Point defects in crystals that contain tin and their outward shift of the neighbours and maximum shift of a host atom

The following table gives the outward shift of the neighbours and maximum shift of a host atom for 17 point defects in crystals that contain tin. Every entry is the result of a GFN1-xTB calculation performed with tblite 0.8.0.

```
crystal,crystal structure,defect,mean outward shift of neighbours (Å),max. shift of a host atom (Å)
SiGe2Sn,R3m,"Ge-on-Si antisite (site 1 of 2), cell of 32 atoms",0.033,0.054
Si4GeSn,Imm2,"Sn-on-Ge antisite, cell of 30 atoms",0.147,0.148
Si2Ge5Sn,P3m1,"Sn-on-Ge antisite (next to 4 Si), cell of 32 atoms",0.141,0.152
Ge7Sn,P3m1,"Ge-on-Sn antisite, +3% biaxial strain in the (0001) plane, cell of 32 atoms",-0.140,0.154
Si3Ge5Sn2,Imm2,"Sn-on-Ge antisite (site 3 of 3), cell of 30 atoms",0.160,0.176
Ge2Sn,P3m1,"Ge-on-Sn antisite (site 2 of 2), cell of 24 atoms",-0.143,0.176
Si2Ge9Sn,P3m1,"Sn-on-Si antisite (site 1 of 2), cell of 36 atoms",0.178,0.181
Si3Ge2SnC2,P3m1,"Ge-on-Sn antisite, cell of 32 atoms",-0.167,0.185
Si2Sn,P3m1,"Si-on-Sn antisite (site 2 of 4), cell of 36 atoms",-0.203,0.212
Si5Sn,Fmm2,"Si-on-Sn antisite (site 2 of 2), cell of 36 atoms",-0.199,0.215
Si7Ge8Sn,Cm,"Si vacancy (site 6 of 7), cell of 31 atoms",-0.171,0.272
Si5Ge2Sn,R3m,"Sn-on-Si antisite (site 1 of 5), cell of 32 atoms",0.182,0.500
SiGeSn2,P-4m2,"Si vacancy, cell of 31 atoms",-0.692,0.693
SiGeSn,P3m1,"Si vacancy (next to 4 Sn), cell of 23 atoms",-0.640,0.699
SiSn7,P-43m,"Si vacancy, cell of 31 atoms",-0.706,0.706
Si14GeSn,P-4m2,"Si vacancy (site 1 of 4), cell of 63 atoms",-0.430,1.242
Si3Ge2Sn,Imm2,"Si vacancy (site 3 of 3), cell of 29 atoms",-0.495,1.724
```

The outward shift of the neighbours ranges from -0.706 Å for the Si vacancy in SiSn7 to 0.182 Å for the Sn-on-Si antisite in Si5Ge2Sn. A larger outward shift of the neighbours goes, in most cases, with a smaller maximum shift of a host atom. I note an exception in the Sn-on-Si antisite in Si5Ge2Sn and the Ge-on-Sn antisite in Ge2Sn. Although the Sn-on-Si antisite in Si5Ge2Sn has a larger outward shift of the neighbours (0.182 Å) than the Ge-on-Sn antisite in Ge2Sn (-0.143 Å), its maximum shift of a host atom of 0.500 Å is larger than the 0.176 Å found for the Ge-on-Sn antisite in Ge2Sn.